## Minimum optical phonon frequency, elastic constant C44 and basal-plane phonon-limited resistivity at 300 K for a set of crystals of space group P-6

The table lists the minimum optical phonon frequency, elastic constant C44 and basal-plane phonon-limited resistivity at 300 K of 10 crystals of space group P-6. All values were calculated with PBEsol in the unnamed plane-wave code.

```
crystal  min. optical phonon at Γ (cm⁻¹)  C44 (GPa)  basal-plane phonon-limited resistivity at 300 K (μΩ cm)
TaMoC2                               101     123.11                                                       75
Ta2WN3                               138     163.56                                                       33
TaMoN2                               140     134.99                                                      101
Ta2MoN3                              142     155.90                                                       38
TaWMoP3                              147     202.75                                                       21
Ta2VN3                               151     179.85                                                       17
ZrTaVN3                              166     139.00                                                       48
TaVMoP3                              174     203.73                                                       22
TaNbVN3                              190     174.82                                                       21
TiTaVN3                              199     153.76                                                       32
```

- TaVMoP3 came out with the highest elastic constant C44 (203.73 GPa), while TaMoC2 had the lowest (123.11 GPa).
- In most pairs of crystals, the one with the higher basal-plane phonon-limited resistivity at 300 K had the lower elastic constant C44.
- Not every pair followed it. TaVMoP3 had a higher basal-plane phonon-limited resistivity at 300 K than Ta2VN3 (22 μΩ cm against 17 μΩ cm), but an elastic constant C44 of 203.73 GPa, which was higher than the 179.85 GPa of Ta2VN3.